## Calculated lattice parameter a and density for crystals of space group Immm that contain tellurium

For 7 crystals of space group Immm that contain tellurium, lattice parameter a and density were computed at the PBEsol level with Quantum ESPRESSO 7.5, as listed below. Unlike the other columns, mean atomic mass follows directly from the formula.

| crystal | a (Å) | mean atomic mass (u) | density (g/cm³) |
|---|---|---|---|
| Rb6TeSe2 | 5.7349 | 88.7 | 3.3 |
| InTe | 4.3514 | 121.2 | 7.0 |
| Ge2SnTe3 | 4.2543 | 107.8 | 6.5 |
| Hg2PbTeSe2 | 4.1135 | 149.0 | 9.4 |
| PtGe2Te3 | 4.0651 | 120.5 | 8.5 |
| MgHg2TeSe2 | 4.0071 | 118.5 | 8.3 |
| ZnHg2TeSe2 | 3.9565 | 125.4 | 9.2 |

Rb6TeSe2 has the largest lattice parameter a in the table, 5.7349 Å, and ZnHg2TeSe2 the smallest, 3.9565 Å. The density and the lattice parameter a tend to move in opposite directions across the table. Hg2PbTeSe2 and MgHg2TeSe2 go against this: Hg2PbTeSe2 has the higher density (9.4 g/cm³ against 8.3 g/cm³), yet its lattice parameter a is larger, 4.1135 Å against 4.0071 Å. 3 entries contain mercury. Their lattice parameter a averages 4.0257 Å, compared with 4.6014 Å for the others.